### Crystals of the Cu3Au type, with calculated lattice parameter a, bulk modulus, minimum optical phonon frequency and longitudinal speed of sound

Each row holds one of 11 crystals of the Cu3Au type. The columns give the lattice parameter a, bulk modulus, minimum optical phonon frequency and longitudinal speed of sound, calculated with PBEsol in GPAW 26.7.0.

```
crystal   a (Å)  bulk modulus (GPa)  min. optical phonon at Γ (cm⁻¹)  longitudinal speed of sound (km/s)
CaSn3    4.6859                  51                             41.5                               3.607
NaIn3    4.6046                  36                             67.2                               2.978
MgIn3    4.5536                  48                             64.0                               3.050
LaGa3    4.3946                  69                             57.0                               4.245
LaGe3    4.3776                  78                            -52.9                               4.443
Mg3Ni    4.0975                  61                            125.0                               5.700
Ti3Ag    4.0347                 128                            155.5                               4.928
Pd3Sn    3.9752                 178                            112.8                               4.796
TiAl3    3.9527                 113                            262.1                               7.820
AgMo3    3.9453                 244                            159.3                               5.930
Fe3Sb    3.7681                 130                            117.2                               4.668
```

The largest value of the minimum optical phonon frequency is 262.1 cm⁻¹, for TiAl3. The smallest is -52.9 cm⁻¹, for LaGe3. As a rule, a higher minimum optical phonon frequency comes with a higher longitudinal speed of sound. The trend is clear but not strict. NaIn3 and LaGe3 go against this tendency. NaIn3 has the higher minimum optical phonon frequency of the two (67.2 cm⁻¹ against -52.9 cm⁻¹). Yet its longitudinal speed of sound is lower (2.978 km/s against 4.443 km/s).

Some phonon frequencies in the table may be negative. These are imaginary frequencies. Their presence means that the structure is unstable in the form given.